## Table of density of states near the Fermi level, maximum atomic spin moment and degree of spin polarisation near the Fermi level for crystals of two elements

We calculate the density of states near the Fermi level, maximum atomic spin moment and degree of spin polarisation near the Fermi level of 10 crystals of two elements. We use r2SCAN and run the calculations in VASP. The table below shows the results. All structures are first relaxed with PBEsol. Only then do we compute the values. The mean atomic mass is not a calculated result. It follows from the formula alone.

| crystal | structure | mean atomic mass (u) | DOS within 0.2 eV of the Fermi level (states/eV per atom) | max. spin moment of an atom (μB) | degree of spin polarisation (%) |
|---|---|---|---|---|---|
| Fe7Co | Im-3m | 56.2 | 0.6 | 2.7 | 52 |
| FeCo | Cmme | 57.4 | 0.7 | 2.7 | 61 |
| CoCu5 | P2/m | 62.8 | 0.5 | 1.8 | 39 |
| Fe3Sn | P6_3/mmc | 71.6 | 0.5 | 2.6 | 30 |
| NiPd | Pmmn | 82.6 | 1.2 | 0.9 | 79 |
| CoPd | Pmmn | 82.7 | 0.9 | 2.1 | 73 |
| MnSn2 | I4/mcm | 97.5 | 0.5 | 2.9 | 14 |
| MnPt | P4/mmm | 125.0 | 0.3 | 4.0 | 8 |
| NiIr | P-3m1 | 125.5 | 1.1 | 0.8 | 16 |
| Fe3Pt5 | Pm | 142.9 | 0.7 | 3.2 | 45 |

- As a rule, a higher density of states near the Fermi level comes with a higher degree of spin polarisation near the Fermi level. The rule is a tendency, not a law.
- Fe7Co has a density of states near the Fermi level of 0.6 states/eV per atom and a degree of spin polarisation near the Fermi level of 52 %. NiIr has a higher density of states near the Fermi level, 1.1 states/eV per atom. Its degree of spin polarisation near the Fermi level, 16 %, is nonetheless lower. This pair goes against the trend.
- The degree of spin polarisation near the Fermi level ranges from 8 % for MnPt to 79 % for NiPd.